Properties of point defects in crystals that contain oxygen: maximum atomic spin moment and gap between filled and empty levels

The table below lists the maximum atomic spin moment and gap between filled and empty levels of 10 point defects in crystals that contain oxygen, calculated with WC in GPAW 26.7.0. Structural relaxation preceded the calculations and was carried out with r2SCAN.

```
crystal    crystal structure                                      defect  max. spin moment of an atom (μB)  gap between filled and empty levels (eV)
YNbO4                   C2/c                                     12.5% N                              0.25                                      0.41
BaTiSi3O9              P-6c2           Li interstitial, cell of 29 atoms                              0.66                                      0.06
NbSbO4                Pna2_1                                      25% Sn                              0.25                                      0.10
CoCO3                   R-3c                                     12.5% B                              2.62                                      0.00
MgTiO3                     –  Ti-on-Mg antisite, sheet, cell of 30 atoms                              0.70                                      0.00
WO3                   P6/mmm                                    16.7% Pt                              0.54                                      0.00
SrTi2PbO6               Pmm2                                     8.33% N                              0.22                                      0.11
Rb3NbO8                I-42m                   P-doped, cell of 24 atoms                              0.26                                      0.94
SnO2                  rutile                                     6.25% P                              0.30                                      0.00
HfO2                I4_1/amd                Hf vacancy, cell of 29 atoms                              0.40                                      0.34
```

There is a general tendency for the maximum atomic spin moment to be smaller when the gap between filled and empty levels is larger. The tendency does not hold for P-doped Rb3NbO8 and SrTi2PbO6 with 8.33% N: P-doped Rb3NbO8 has the larger gap between filled and empty levels of the two, 0.94 eV against 0.11 eV, but its maximum atomic spin moment, 0.26 μB, is larger than that of SrTi2PbO6 with 8.33% N, 0.22 μB. Taken as a group, the 3 crystals that contain niobium average 0.48 eV in gap between filled and empty levels. The others average 0.07 eV.